**Calculated minimum direct gap and formation energy of crystals of space group I4/mmm**

We start with 11 crystals of space group I4/mmm. Their minimum direct gap and formation energy were calculated with r2SCAN in VASP, and the table shows the results. Do not mistake the mean atomic mass for a computed property, because it comes straight from the formula of each crystal.

```json
[
  {"crystal": "MgPb2SeS2", "minimum direct gap (eV)": 1.581, "mean atomic mass (u)": 97.0, "formation energy (eV/atom)": -0.917},
  {"crystal": "MgSn2SeS2", "minimum direct gap (eV)": 0.961, "mean atomic mass (u)": 67.5, "formation energy (eV/atom)": -0.749},
  {"crystal": "MgGe2SeS2", "minimum direct gap (eV)": 0.684, "mean atomic mass (u)": 52.1, "formation energy (eV/atom)": -0.587},
  {"crystal": "Li2Ta2CdO7", "minimum direct gap (eV)": 2.992, "mean atomic mass (u)": 50.0, "formation energy (eV/atom)": -2.611},
  {"crystal": "Sc2TeO2", "minimum direct gap (eV)": 2.030, "mean atomic mass (u)": 49.9, "formation energy (eV/atom)": -3.029},
  {"crystal": "Zn2CdO3", "minimum direct gap (eV)": 1.964, "mean atomic mass (u)": 48.5, "formation energy (eV/atom)": -1.375},
  {"crystal": "HfTi3O8", "minimum direct gap (eV)": 1.712, "mean atomic mass (u)": 37.5, "formation energy (eV/atom)": -3.261},
  {"crystal": "Zr3TiO8", "minimum direct gap (eV)": 2.168, "mean atomic mass (u)": 37.5, "formation energy (eV/atom)": -3.554},
  {"crystal": "Na2La2Ti3O10", "minimum direct gap (eV)": 2.745, "mean atomic mass (u)": 36.9, "formation energy (eV/atom)": -3.342},
  {"crystal": "MgZn4O5", "minimum direct gap (eV)": 3.195, "mean atomic mass (u)": 36.6, "formation energy (eV/atom)": -1.854},
  {"crystal": "NaCuO", "minimum direct gap (eV)": 1.742, "mean atomic mass (u)": 34.2, "formation energy (eV/atom)": -1.133}
]
```

- A higher formation energy and a smaller minimum direct gap tend to go together in these crystals, even if not every crystal fits the pattern.
- Look at MgZn4O5 and HfTi3O8 to see that the rule is not strict: MgZn4O5 has a higher formation energy (-1.854 eV/atom against -3.261 eV/atom), but a larger minimum direct gap (3.195 eV against 1.712 eV).
- The series MgGe2SeS2 0.684 eV, MgSn2SeS2 0.961 eV, MgPb2SeS2 1.581 eV shows a group trend: as the element that changes moves down its group, the minimum direct gap grows step by step.